## Crystals that contain aluminium and their elastic constant C11, elastic constant C44 and density

The table below covers 9 crystals that contain aluminium. The elastic constant C11, elastic constant C44 and density in it were calculated with PET-OMat-S, using UPET 0.3.1.

```
crystal       structure  C11 (GPa)  C44 (GPa)  density (g/cm³)
Al3Ni3CuPt         P4mm        205     109.85              8.6
Al3CoCuPt          P4mm        158      92.48              8.3
ScAl2BiO6            R3        331      80.13              6.3
Al2TeN             R-3m        105      40.00              5.2
MgAl4              R-3m         93      31.02              2.5
AlGa4InAs6         P3m1        105      28.93              4.9
Al4Ga4Sb5As3       P3m1         93      25.49              4.6
Ca2NbAlS6            R3         95      16.08              2.7
Al3Cu2Ag         P4/mmm        146      14.32              6.0
```

Among these crystals, Al3Ni3CuPt has the highest density, 8.6 g/cm³, while MgAl4 has the lowest, 2.5 g/cm³. So elastic constant C11 and density tend to rise together, and a higher elastic constant C11 generally means a higher density. Not every crystal fits, though. ScAl2BiO6 has an elastic constant C11 of 331 GPa against 205 GPa for Al3Ni3CuPt, but its density, at 6.3 g/cm³, is lower than the 8.6 g/cm³ of Al3Ni3CuPt. For the density, the 3 crystals that contain copper give a mean of 7.6 g/cm³, and all the others a mean of 4.4 g/cm³.